**Electron affinity, maximum atomic spin moment and ionisation energy across a set of single layers**

Here we collect 8 single layers and list their electron affinity, maximum atomic spin moment and ionisation energy. All values were calculated with PBE, using CP2K.

| crystal | electron affinity (eV) | max. spin moment of an atom (μB) | ionisation energy (eV) |
|---|---|---|---|
| MnBiSbTe4 | 3.929 | 4.778 | 4.50 |
| NiPSeS2 | 5.037 | 1.204 | 5.11 |
| NiPS3 | 5.193 | 1.232 | 5.35 |
| V2WMoO10 | 5.366 | 1.061 | 5.77 |
| FeCl3 | 6.641 | 3.974 | 7.29 |
| Mn2CrO6 | 7.315 | 3.011 | 7.40 |
| CrPO4 | 5.546 | 3.097 | 7.43 |
| ScFeCl6 | 6.564 | 4.007 | 7.55 |

You will see that ionisation energy and electron affinity tend to rise together: where the ionisation energy is higher, the electron affinity is mostly larger as well. The tendency does not hold everywhere. Take CrPO4 and FeCl3: CrPO4 has the higher ionisation energy, 7.43 eV against 7.29 eV, but its electron affinity of 5.546 eV is smaller than the 6.641 eV of FeCl3. The largest electron affinity in the table belongs to Mn2CrO6, at 7.315 eV, and the smallest to MnBiSbTe4, at 3.929 eV. Take Mn2CrO6 and CrPO4. Their ionisation energies are close, 7.40 eV and 7.43 eV, while their electron affinities are clearly apart, 7.315 eV and 5.546 eV.